Here we report calculated formation energy and density for 9 crystals of three elements. All values come from PBEsol calculations run in VASP.

<table>
<tr><th>crystal</th><th>structure</th><th>formation energy (eV/atom)</th><th>density (g/cm³)</th></tr>
<tr><td>Co3Cu3Sb2</td><td>P4mm</td><td>0.086</td><td>9.681</td></tr>
<tr><td>Lu2Mg3Sc</td><td>P-3m1</td><td>−0.022</td><td>5.365</td></tr>
<tr><td>Na2BrN</td><td>P-6m2</td><td>−0.779</td><td>2.812</td></tr>
<tr><td>PtIrSi2</td><td>Pmn2_1</td><td>−0.794</td><td>12.727</td></tr>
<tr><td>NbInO3</td><td>R3m</td><td>−2.087</td><td>6.353</td></tr>
<tr><td>NaTlF2</td><td>R-3m</td><td>−2.149</td><td>6.779</td></tr>
<tr><td>Sr5Br8Cl2</td><td>P4/n</td><td>−2.353</td><td>4.257</td></tr>
<tr><td>LiLaF4</td><td>P-6m2</td><td>−3.518</td><td>5.111</td></tr>
<tr><td>GdScO3</td><td>P3m1</td><td>−3.518</td><td>6.679</td></tr>
</table>

We find no clear relation between the density and the formation energy in this table.